The table lists the elastic constant C33 and density of 8 crystals that contain cobalt, as calculated with PET-OMat-S in UPET 0.3.1.

| crystal | structure | C33 (GPa) | density (g/cm³) |
|---|---|---|---|
| TaNbCo4 | R-3m | 382 | 11.2 |
| CoPdRu2Si8 | R3m | 209 | 5.5 |
| La2CoSiO6 | P4/mmm | 290 | 6.8 |
| CoNi4Si10 | I4/m | 185 | 4.8 |
| Co2Pt2SiGe | P-6m2 | 280 | 12.5 |
| Co2NiCu | P-6m2 | 331 | 9.0 |
| Al2CoPt | P4/mmm | 212 | 9.7 |
| VCo2Ir2Ge | P-6m2 | 372 | 12.9 |

Where the elastic constant C33 is higher, the density is usually higher too. Not all crystals follow this pattern. For La2CoSiO6, the elastic constant C33 is 290 GPa and thus higher than the 212 GPa of Al2CoPt, while the density of La2CoSiO6 (6.8 g/cm³) is lower than that of Al2CoPt (9.7 g/cm³). The crystals CoPdRu2Si8 and Al2CoPt have nearly the same elastic constant C33 (209 GPa and 212 GPa) but clearly different values of density (5.5 g/cm³ and 9.7 g/cm³).